# Substitution energy and maximum atomic spin moment across point defects in crystals that contain oxygen

Here are 16 point defects in crystals that contain oxygen with their substitution energy and maximum atomic spin moment. These values come from PBEsol calculations run in SIESTA 5.4.2.

| crystal | crystal structure | defect | substitution energy (eV) | max. spin moment of an atom (μB) |
|---|---|---|---|---|
| Na3SbO3 | I-43m | P-doped, cell of 28 atoms | 5.02 | 0.38 |
| MnO2 | P4_2/mnm | Sb-doped, cell of 24 atoms | 2.16 | 2.56 |
| HfO2 | I4_1/amd | Nb-doped, −0.5% biaxial strain in the (001) plane, cell of 30 atoms | 3.79 | 0.63 |
| ZnCoO2 | R-3m | Cr-doped, cell of 28 atoms | -2.16 | 2.76 |
| SnSiO4 | C222_1 | Al-doped, cell of 24 atoms | -1.92 | 0.15 |
| SiO2 | C2/c | Al-doped, cell of 24 atoms | 2.33 | 0.20 |
| LuAgO2 | R-3m | Pb-doped, cell of 28 atoms | 0.35 | 0.36 |
| Y2Si2O7 | P2_1/m | Al-doped, cell of 44 atoms | 2.79 | 0.13 |
| ScGa2InO6 | R3 | Pb-doped, cell of 40 atoms | 2.38 | 0.21 |
| Si3SnO8 | C2 | Ga-doped, cell of 24 atoms | 5.37 | 0.15 |
| MgZnCdO3 | P3m1 | N-doped, cell of 24 atoms | 4.24 | 0.47 |
| ZrHf3O8 | Pmm2 | Ta-doped, cell of 24 atoms | 3.62 | 0.63 |
| Li3AsO4 | Pmn2_1 | F-doped, cell of 32 atoms | -0.07 | 0.34 |
| La2TaNbO8 | C2 | N-doped, cell of 24 atoms | 4.88 | 0.67 |
| MoO3 | P2_1/c | La-doped, cell of 32 atoms | 2.96 | 0.81 |
| HfTiO4 | P2_1/m | N-doped, cell of 48 atoms | 4.82 | 0.62 |

If you compare the substitution energy column with the maximum atomic spin moment column, there is no clear pattern between them in this set. The substitution energy ranges from -2.16 eV for Cr-doped ZnCoO2 up to 5.37 eV for Ga-doped Si3SnO8.